Below are 18 crystals that contain silver. For each one, SevenNet 0.13.0 calculations at the SevenNet-0 level give the elastic constant C11, elastic constant C12, volume per atom and elastic constant C33 shown.

```
crystal     structure  C11 (GPa)  C12 (GPa)  volume per atom (Å³)  C33 (GPa)
In4NiAg          I422      65.10       56.8                21.211       70.2
Zn2GaAgS4       I-42m      86.32       54.6                21.176       79.0
Ca3Ag3As2P      P-62m      82.84       41.0                21.293       98.0
SrYCuAgO5        P4mm     170.47      126.4                13.881      100.9
InAg2Au        P4/mmm     106.75       88.7                18.934      101.0
CaAgP           P-62m     100.84       53.1                20.275      106.6
TaAg4            I4/m     137.75       92.5                17.886      112.7
Ag6AuPd        P4/mmm     116.32       93.2                17.715      115.7
InNi2AgBi        P3m1     118.87       80.0                18.771      119.9
Cu4Ag5         I4/mmm     140.11       72.1                15.347      125.7
Al3NiAg          P3m1     151.47      104.9                15.805      145.1
Cu2AgRu          P3m1     177.67      119.8                14.040      167.8
NbAgWO6            R3     145.20       84.2                13.544      173.0
Al2CuAg         P-6m2     108.38       83.3                15.554      174.6
NiAg2Pt          P3m1     237.08      159.1                15.565      181.3
AlCuAg           P3m1     122.53       93.7                15.193      185.2
Al4Ni3Ag       P4/mmm     154.30      133.0                13.113      195.2
AgHgO          P4/mmm      58.62       60.2                18.333      199.9
```

Ca3Ag3As2P has the largest volume per atom in the table, 21.293 Å³, and Al4Ni3Ag has the smallest, 13.113 Å³. In general, a larger volume per atom goes with a lower elastic constant C11 in this table. The tendency breaks for NiAg2Pt and NbAgWO6. With 15.565 Å³ against 13.544 Å³, the volume per atom of NiAg2Pt is larger, yet its elastic constant C11 (237.08 GPa) is higher than that of NbAgWO6 (145.20 GPa).